Values of Poisson's ratio, formation energy and shear modulus were computed with PBEsol in VASP for 10 crystals that contain oxygen. They are listed below.

| crystal | structure | Poisson's ratio | formation energy (eV/atom) | shear modulus (GPa) |
|---|---|---|---|---|
| Sr2ZrTiO6 | P4/m | 0.2449 | −3.3177 | 102.28 |
| LaScAl2O6 | P4/mmm | 0.2489 | −3.2101 | 127.61 |
| Sr3CdO4 | Pm-3m | 0.2537 | −2.3687 | 59.28 |
| SrTi2SnO6 | Fm-3m | 0.2660 | −2.8033 | 104.06 |
| KLaC2O6 | Cm | 0.2721 | −2.2130 | 19.92 |
| Li3NbO8 | I-42m | 0.2753 | −1.4707 | 29.52 |
| SrPdO2 | P4/mmm | 0.2857 | −1.7069 | 61.19 |
| AgPO3 | Fd-3m | 0.3235 | −1.2999 | 89.76 |
| Zn2SnO4 | spinel | 0.3681 | −1.4984 | 48.31 |
| Ag3IO | Pm-3m | 0.4802 | −0.0913 | 3.16 |

The formation energy ranges from −3.3177 eV/atom for Sr2ZrTiO6 to −0.0913 eV/atom for Ag3IO. A higher Poisson's ratio usually goes together with a higher formation energy in this table. SrTi2SnO6 has a higher Poisson's ratio than Sr3CdO4 (0.2660 against 0.2537), but its formation energy is lower (−2.8033 eV/atom against −2.3687 eV/atom). Averaged over the 4 crystals that contain strontium, the formation energy is −2.5492 eV/atom, compared with −1.6306 eV/atom for the remaining crystals.

These results do not indicate whether every listed crystal can be made. Some of the crystals exist only on paper.